# Electron affinity and band gap of films with (110) faces, as calculated

The table below lists 7 films with (110) faces with their electron affinity and band gap. All of these values come from rev-vdW-DF2 calculations run in VASP 6.6.1. The geometry of each crystal comes from an earlier relaxation with r2SCAN.

```
crystal	crystal structure	film	electron affinity (eV)	band gap (eV)
BP(110)	zinc blende	11.2 Å	5.47	0.274
InSb(110)	zinc blende	4.6 Å	3.95	0.973
MgGeP2(110)	I-42d	8.2 Å	4.47	1.055
InAgSe2(110)	I-42d	6.4 Å	4.51	1.309
AgGaS2(110)	I-42d	10.0 Å	4.50	1.637
Zn3SO2(110)	Cmc2_1	10.2 Å	4.84	1.698
ThCl4(110)	I4_1/amd	17.9 Å	4.67	3.620
```

Sorting by band gap tells you little about the electron affinity. The two don't follow each other in any obvious way in this set. If you scan the electron affinity column, the top value belongs to BP(110) with 5.47 eV and the bottom value to InSb(110) with 3.95 eV.